## Density of states near the Fermi level and substitution energy of indium-doped crystals that contain silicon

For 16 indium-doped crystals that contain silicon, the density of states near the Fermi level and substitution energy were calculated with r2SCAN using VASP, and the results are collected below.

```
crystal      crystal structure                      defect  DOS within 0.4 eV of the Fermi level (states/eV per atom)  substitution energy (eV)
La3Si2                  P4/mbm  In-doped, cell of 30 atoms                                                      0.900                      0.59
Ta6SiGe                   Pm-3  In-doped, cell of 32 atoms                                                      0.837                      1.29
Mo3Si                    Fm-3m  In-doped, cell of 32 atoms                                                      0.714                      2.00
HfNi2Si2                I4/mmm  In-doped, cell of 25 atoms                                                      0.544                      2.54
CoSi                 CsCl type  In-doped, cell of 32 atoms                                                      0.519                      6.44
LaSi2                 I4_1/amd  In-doped, cell of 30 atoms                                                      0.438                      0.45
ScAuSi                   P-6m2  In-doped, cell of 24 atoms                                                      0.427                      2.07
Zr3TiSi4                    Pm  In-doped, cell of 32 atoms                                                      0.342                      1.81
TaSiC2                    P3m1  In-doped, cell of 36 atoms                                                      0.289                      1.24
RuSi                 CsCl type  In-doped, cell of 32 atoms                                                      0.138                      1.85
CaSi2                     R-3m  In-doped, cell of 24 atoms                                                      0.130                      0.52
Si3Ge3Sn2C2                R3m  In-doped, cell of 30 atoms                                                      0.117                     -0.47
Si2Ge3Sn5                  R3m  In-doped, cell of 30 atoms                                                      0.106                      0.07
Si4GeSn2C5                  Pm  In-doped, cell of 24 atoms                                                      0.089                     -0.39
Si3Sn                     R-3m  In-doped, cell of 32 atoms                                                      0.078                      0.27
Si3GeSn                    R3m  In-doped, cell of 30 atoms                                                      0.078                      0.38
```

In-doped CoSi has the highest substitution energy in the table, at 6.44 eV, and In-doped Si3Ge3Sn2C2 the lowest, at -0.47 eV. In general, where the density of states near the Fermi level is higher, the substitution energy is higher too, with some exceptions. In-doped La3Si2 and In-doped ScAuSi go against this: In-doped La3Si2 has a density of states near the Fermi level of 0.900 states/eV per atom and In-doped ScAuSi one of 0.427 states/eV per atom, but the substitution energy is 0.59 eV for In-doped La3Si2 and 2.07 eV for In-doped ScAuSi, so that of In-doped La3Si2 is lower. Averaged over the 5 crystals that contain tin, the substitution energy is -0.03 eV. For the rest it is 1.89 eV. All defects here are neutral. Their energies refer to atoms exchanged with the pure elements.